Density and mean nearest-neighbour distance for crystals of space group P6_3/mmc

This table holds density and mean nearest-neighbour distance of 8 crystals of space group P6_3/mmc. None of it is measured. I calculated everything with GFN1-xTB in tblite 0.8.0. Unlike the other columns, the mean atomic mass needs no calculation. The formula gives it.

<table>
<tr><th>crystal</th><th>density (g/cm³)</th><th>mean nearest-neighbour distance (Å)</th><th>mean atomic mass (u)</th></tr>
<tr><td>AlP</td><td>2.291</td><td>2.4106</td><td>28.98</td></tr>
<tr><td>VC</td><td>5.130</td><td>1.9522</td><td>31.48</td></tr>
<tr><td>Ti3C2</td><td>4.537</td><td>2.1038</td><td>33.52</td></tr>
<tr><td>NiSi</td><td>4.372</td><td>2.3223</td><td>43.39</td></tr>
<tr><td>Co3Si</td><td>8.114</td><td>2.4415</td><td>51.22</td></tr>
<tr><td>SiGe2</td><td>5.420</td><td>2.6714</td><td>57.78</td></tr>
<tr><td>CuBr</td><td>5.281</td><td>2.4527</td><td>71.72</td></tr>
<tr><td>NbW3S8</td><td>7.410</td><td>2.4111</td><td>75.08</td></tr>
</table>

A higher density tends to go with a higher mean atomic mass, though not in every case. Compare VC and NiSi. The density of VC is higher (5.130 g/cm³ against 4.372 g/cm³), but its mean atomic mass, 31.48 u, is lower than that of NiSi, 43.39 u. The heavier atoms of NiSi do not make it the denser of the two. Its volume per atom is 16.5 Å³, compared with 10.2 Å³ for VC, and this larger volume is what lowers its density. Co3Si and CuBr break the tendency too. Co3Si has the higher density (8.114 g/cm³ against 5.281 g/cm³), yet its mean atomic mass is lower (51.22 u against 71.72 u). For CuBr the volume per atom is 22.6 Å³, for Co3Si only 10.5 Å³. This outweighs the heavier atoms of CuBr, so CuBr ends up less dense, as density is mean atomic mass over volume per atom. The density is highest for Co3Si, with 8.114 g/cm³, and lowest for AlP, with 2.291 g/cm³.